# Results for point defects in crystals that contain chromium: maximum atomic spin moment and substitution energy

For 7 point defects in crystals that contain chromium, maximum atomic spin moment and substitution energy were calculated with LDA in VASP 6.6.1. The table sums up what came out.

| crystal | crystal structure | defect | max. spin moment of an atom (μB) | substitution energy (eV) |
|---|---|---|---|---|
| Nb2Cr2CN | P4mm | Co-doped, cell of 24 atoms | 0.532 | 0.64 |
| Cr2CdS4 | spinel | Bi-doped, cell of 28 atoms | 2.710 | 1.74 |
| Cr5Te8 | C2/m | Ti-doped, cell of 26 atoms | 2.647 | -1.66 |
| CrAl2Fe | P4/mmm | Mo-doped, cell of 32 atoms | 2.184 | -0.07 |
| MnCr2O4 | I4_1md | Pd-doped, cell of 28 atoms | 3.964 | 3.86 |
| Cr2CuSe4 | spinel | Co-doped, cell of 28 atoms | 2.610 | 0.19 |
| Cr2F5 | C2/c | Mo-doped, cell of 28 atoms | 3.600 | 1.95 |

Pd-doped MnCr2O4 comes out on top for maximum atomic spin moment with 3.964 μB, while Co-doped Nb2Cr2CN sits at the bottom with 0.532 μB. Sorting by maximum atomic spin moment mostly sorts by substitution energy as well: crystals with a larger maximum atomic spin moment generally show a higher substitution energy. The trend breaks for Ti-doped Cr5Te8 and Co-doped Nb2Cr2CN. With 2.647 μB against 0.532 μB, the maximum atomic spin moment of Ti-doped Cr5Te8 is larger, while its substitution energy of -1.66 eV is lower than the 0.64 eV of Co-doped Nb2Cr2CN.

For the record, the defects carry no charge, and the energies assume atoms are exchanged with the pure elements.